Below are 9 crystals of three elements with their Fermi velocity and density of states near the Fermi level, calculated with optB86b-vdW using VASP 6.6.1. Before the calculations, each structure was relaxed with r2SCAN.

```
crystal	structure	mean Fermi velocity (×10⁵ m/s)	DOS within 0.2 eV of the Fermi level (states/eV per atom)
LiAuSn2	P-3m1	9.527	0.4
LiGa2Ir	Heusler	8.038	0.4
CoPtO2	R-3m	5.626	0.2
TaNbSi2	R-3m	4.848	0.6
TaNbAs2	R-3m	4.785	0.9
Ta2NbIr	Heusler	3.551	0.5
Ta2CN	P3m1	3.452	0.6
TiInNi2	Heusler	2.849	0.9
PaSO	half-Heusler	1.333	1.5
```

The range of Fermi velocity runs from 1.333 ×10⁵ m/s for PaSO up to 9.527 ×10⁵ m/s for LiAuSn2. Ordering the crystals by rising density of states near the Fermi level puts them roughly in order of falling Fermi velocity. The tendency does not hold for TaNbAs2 and Ta2CN. With 0.9 states/eV per atom, TaNbAs2 has a higher density of states near the Fermi level than Ta2CN (0.6 states/eV per atom), while its Fermi velocity, 4.785 ×10⁵ m/s, is higher than that of Ta2CN (3.452 ×10⁵ m/s).